## Survey of lattice parameter a, Poisson's ratio and elastic constant C12 across crystals of the Cu3Au type

This table reports calculated lattice parameter a, Poisson's ratio and elastic constant C12 for 11 crystals of the Cu3Au type. All values come from r2SCAN calculations performed in GPAW.

| crystal | a (Å) | Poisson's ratio | C12 (GPa) |
|---|---|---|---|
| YAl3 | 4.24 | 0.1712 | 37 |
| NbZn3 | 3.90 | 0.2538 | 96 |
| YGa3 | 4.24 | 0.2558 | 45 |
| LuGa3 | 4.16 | 0.2585 | 48 |
| CaIn3 | 4.67 | 0.2700 | 31 |
| YIn3 | 4.61 | 0.2975 | 43 |
| CaSn3 | 4.74 | 0.3010 | 37 |
| GaFe3 | 3.66 | 0.3404 | 157 |
| NaPb3 | 4.89 | 0.3486 | 31 |
| YTl3 | 4.72 | 0.3521 | 46 |
| Mg3P | 4.22 | 0.3563 | 45 |

Along the series YAl3 37 GPa, YGa3 45 GPa, YIn3 43 GPa, YTl3 46 GPa, in which one element moves down a group of the periodic table, the elastic constant C12 does not change in one direction throughout. Crystals with a higher elastic constant C12 tend to have a smaller lattice parameter a, although the trend is not without exceptions. YTl3 and YAl3 go against this tendency. YTl3 has the higher elastic constant C12 of the two (46 GPa against 37 GPa). Yet its lattice parameter a is larger: 4.72 Å against 4.24 Å.